Maximum shift of a host atom and defect formation energy for copper interstitials

Included here are 19 copper interstitials, each with its maximum shift of a host atom and defect formation energy. The calculations were carried out in UPET 0.3.1 at the PET-OMAD-S level.

| crystal | crystal structure | defect | max. shift of a host atom (Å) | defect formation energy (eV) |
|---|---|---|---|---|
| LiLu4AlSe8 | F-43m | Cu interstitial, cell of 29 atoms | 0.204 | 0.47 |
| GeSe | R3m | Cu interstitial, cell of 33 atoms | 0.298 | 0.98 |
| MgCdSn2O6 | R3 | Cu interstitial, cell of 41 atoms | 0.363 | 2.75 |
| Al2Cu | CdI2 type | Cu interstitial, cell of 28 atoms | 0.323 | 1.49 |
| Ga2AsP | Pm | Cu interstitial, cell of 25 atoms | 0.112 | 1.33 |
| SnSO | P2_13 | Cu interstitial, cell of 25 atoms | 0.356 | 0.89 |
| SiGe9 | R3m | Cu interstitial, cell of 41 atoms | 0.093 | 1.38 |
| Al6GaSb2As5 | R3m | Cu interstitial, cell of 43 atoms | 0.127 | 0.95 |
| Sc2CO | P-6m2 | Cu interstitial, cell of 33 atoms | 0.160 | 0.88 |
| TaSi3Ge2C2 | Pm | Cu interstitial, cell of 33 atoms | 0.613 | 0.22 |
| SiGe2 | I-4m2 | Cu interstitial, cell of 31 atoms | 0.038 | 1.43 |
| Ga2PN | P3m1 | Cu interstitial, cell of 37 atoms | 0.562 | 1.15 |
| SnS2 | Fd-3m | Cu interstitial, cell of 25 atoms | 0.046 | -0.66 |
| SiGe | C2/m | Cu interstitial, −1% biaxial strain in the (11-20) plane, cell of 37 atoms | 0.099 | 1.54 |
| GaInSbAs | P3m1 | Cu interstitial, cell of 37 atoms | 0.105 | 1.04 |
| In2SbAs | P-4m2 | Cu interstitial, cell of 33 atoms | 0.119 | 0.90 |
| Cu6SnO8 | Fm-3m | Cu interstitial, cell of 31 atoms | 0.084 | 2.06 |
| Ga4P3N | P-43m | Cu interstitial, cell of 33 atoms | 0.107 | 0.93 |
| MgS | rock salt | Cu interstitial, cell of 33 atoms | 0.280 | 1.99 |

Within this table, maximum shift of a host atom and defect formation energy show no clear relationship. The Cu interstitial in MgCdSn2O6 (0.363 Å) and the Cu interstitial in SnSO (0.356 Å) are almost matched in maximum shift of a host atom, yet their defect formation energy differs noticeably, at 2.75 eV and 0.89 eV respectively. The defects are treated as neutral. Atoms added or removed are taken from or returned to the pure elements.